Comparison of crystals of space group Ama2 that contain selenium by lattice parameter c and volume per atom

For 10 crystals of space group Ama2 that contain selenium, the lattice parameter c and volume per atom given below were calculated with PBEsol in VASP. These calculations say nothing about whether each crystal can be made. Some of them exist only on paper.

| crystal | c (Å) | volume per atom (Å³) |
|---|---|---|
| Ag2HgGeTe3Se | 12.3140 | 29.89 |
| In2CdSe4 | 11.6051 | 28.33 |
| AlInAg2Se4 | 11.5194 | 25.75 |
| ZnIn2Se4 | 11.5059 | 26.56 |
| CdCu2SnSe4 | 11.5036 | 24.12 |
| GaAgSe2 | 11.4051 | 24.61 |
| CdAg2SiSe4 | 11.3509 | 25.02 |
| MgZnSnSe4 | 11.1925 | 26.43 |
| CuAgHgGeSe4 | 11.1125 | 24.51 |
| ZrZnCu2Se4 | 9.5402 | 20.77 |

Ordered by volume per atom, the crystals fall roughly into the same order of lattice parameter c. MgZnSnSe4 is an exception: its volume per atom is larger than that of CdCu2SnSe4 (26.43 Å³ against 24.12 Å³), yet its lattice parameter c is smaller (11.1925 Å against 11.5036 Å).